**Calculated bulk modulus, density and volume per atom of crystals that contain cadmium**

For 12 crystals that contain cadmium, the table gives the bulk modulus, density and volume per atom obtained from MACE-MPA-0+D3(BJ) calculations in MACE.

| crystal | structure | bulk modulus (GPa) | density (g/cm³) | volume per atom (Å³) |
|---|---|---|---|---|
| Ga3InCd2O8 | R-3m | 147 | 6.6 | 12.229 |
| MnCdSe2 | Cm | 44 | 5.0 | 26.932 |
| Zn5CdTeSeS4 | Cm | 66 | 4.8 | 22.127 |
| Mg2ZnCdO4 | Pm | 112 | 4.6 | 12.974 |
| Zn2Cd2GeSnO8 | Pmm2 | 140 | 6.4 | 12.548 |
| Mg2CdSeS2 | Cmc2_1 | 53 | 3.4 | 24.527 |
| MgGa2In2CdO8 | Pm | 145 | 6.0 | 12.472 |
| Zn3CdSe4 | P-43m | 59 | 5.3 | 24.234 |
| ZnCdSeS | R3m | 60 | 5.0 | 24.035 |
| ZnCd4TeSe4 | R3m | 45 | 5.5 | 28.803 |
| Zn2CdHgSeS3 | Pm | 61 | 5.5 | 23.205 |
| MgZnCd2Se4 | Cm | 49 | 4.9 | 26.641 |

In general, a higher bulk modulus goes with a smaller volume per atom in this table. Compare ZnCd4TeSe4 and MnCdSe2. Although the bulk modulus of ZnCd4TeSe4 is higher (45 GPa against 44 GPa), its volume per atom (28.803 Å³) is larger than the 26.932 Å³ of MnCdSe2. The 8 crystals that contain selenium have a mean bulk modulus of 55 GPa, the others one of 136 GPa. The bulk modulus ranges from 44 GPa for MnCdSe2 to 147 GPa for Ga3InCd2O8.